The table lists the band gaps of 10 crystals that contain oxygen, calculated with LDA in CP2K. The geometries used here had been relaxed with PBE. Unlike the other columns, the mean atomic mass follows directly from the formula.

| crystal | mean atomic mass (u) | band gap (eV) |
|---|---|---|
| V2ZnO6 (C2) | 29 | 2.37 |
| Mg2ZnO3 (Immm) | 27 | 2.46 |
| YAlO3 (cubic perovskite) | 33 | 2.72 |
| ScIn3O6 (P-3m1) | 49 | 0.97 |
| KLaCr2O6 (P4/mmm) | 38 | 0.00 |
| Cd4B3SbO10 (Cm) | 42 | 1.63 |
| FeSiO3 (C2/c) | 26 | 0.00 |
| LaAlO3 (I4/mcm) | 43 | 3.28 |
| CdO (P4_2/mmc) | 64 | 0.00 |
| Cs2HgO2 (I4/mmm) | 100 | 1.97 |

The band gap and the mean atomic mass show no clear relation in this table.